## Table of band gap, surface energy and ionisation energy for films that contain oxygen

This table holds calculated band gap, surface energy and ionisation energy for 8 films that contain oxygen. The method is HSE06, the unnamed program.

| crystal | crystal structure | film | band gap (eV) | surface energy (J/m²) | ionisation energy (eV) |
|---|---|---|---|---|---|
| TiZnO3(10-11) | R-3 | 4.2 Å | 4.701 | 0.73 | 7.18 |
| YVO4(101) | I4_1/a | 13.7 Å | 4.671 | 0.94 | 6.93 |
| LaTaO4(110) | Cmc2_1 | 7.6 Å | 5.371 | 0.94 | 6.64 |
| CoAs2O6(10-11) | P-31m | 12.1 Å | 3.840 | 0.94 | 8.42 |
| CaO2(010) | C2/c | 3.5 Å | 4.561 | 0.96 | 6.21 |
| LaBiO4(001) | C2/c | 6.2 Å | 2.359 | 0.97 | 6.49 |
| NbGaO4(001) | P2/c | 7.4 Å | 4.269 | 1.35 | 7.79 |
| BeO(101) | P4_2/mnm | 11.6 Å | 7.187 | 1.71 | 8.37 |

The surface energy ranges from 0.73 J/m² for TiZnO3(10-11) to 1.71 J/m² for BeO(101). Sorting by surface energy leaves the band gap without any clear pattern. Similar surface energy does not mean similar band gap: CaO2(010) and LaBiO4(001) have 0.96 J/m² and 0.97 J/m², but 4.561 eV and 2.359 eV.